The table lists the mean nearest-neighbour distance and surface energy of 8 films that contain tungsten. The values were calculated with MACE-MPA-0 in MACE.

\begin{tabular}{lrrrr}
\hline
crystal & crystal structure & film & mean nearest-neighbour distance (Å) & surface energy (J/m²) \\
\hline
TiWO5(100) & Pmn2\_1 & 5.7 Å & 1.818 & 0.6 \\
YWO4(010) & Cmmm & 13.8 Å & 2.039 & 0.6 \\
WMoSi3Ge(110) & P4mm & 4.6 Å & 2.556 & 1.7 \\
WSiGe(110) & I4mm & 11.6 Å & 2.580 & 1.5 \\
Nb3W2Mo(11-20) & P3m1 & 4.6 Å & 2.616 & 2.4 \\
TaW2Mo3(010) & Cmm2 & 4.5 Å & 2.651 & 2.8 \\
WMo(001) & P2\_1/m & 20.7 Å & 2.702 & 3.2 \\
TiW2(11-20) & CdI2 type & 11.1 Å & 2.709 & 2.8 \\
\hline
\end{tabular}

Most crystals with a larger mean nearest-neighbour distance also show a higher surface energy. WSiGe(110) and WMoSi3Ge(110) are an exception. WSiGe(110) has the larger mean nearest-neighbour distance (2.580 Å against 2.556 Å). Yet its surface energy is lower, at 1.5 J/m² against 1.7 J/m². The mean nearest-neighbour distance ranges from 1.818 Å for TiWO5(100) to 2.709 Å for TiW2(11-20).